### Degree of spin polarisation near the Fermi level, Fermi velocity, volume per atom and maximum atomic spin moment for crystals of space group F-43m

We calculated the degree of spin polarisation near the Fermi level, Fermi velocity, volume per atom and maximum atomic spin moment of 8 crystals of space group F-43m at the PBE level with VASP. The values are listed in the table below.

| crystal | degree of spin polarisation (%) | mean Fermi velocity (×10⁵ m/s) | volume per atom (Å³) | max. spin moment of an atom (μB) |
|---|---|---|---|---|
| GdMgHgPt | 5.3 | 6.6 | 21.420 | 6.8 |
| MnGaCuPt | 24.7 | 6.0 | 14.220 | 3.6 |
| MnAlCoSn | 49.9 | 2.9 | 15.215 | 3.2 |
| AlCoNiIr | 57.8 | 2.5 | 12.528 | 1.3 |
| AlFeNiRu | 64.0 | 2.4 | 12.712 | 2.9 |
| AlCoCuIr | 66.2 | 2.6 | 12.695 | 1.0 |
| CoNi2Cu | 69.0 | 1.9 | 11.236 | 1.7 |
| MnGaPtRu | 90.7 | 2.1 | 14.217 | 3.5 |

In most cases, a crystal whose volume per atom is larger also has a maximum atomic spin moment that is larger. AlCoCuIr and CoNi2Cu depart from this trend: AlCoCuIr has the larger volume per atom (12.695 Å³ against 11.236 Å³), yet its maximum atomic spin moment is smaller (1.0 μB against 1.7 μB).

The densities reported here may be slightly low, as PBE usually yields volumes a little larger than measured.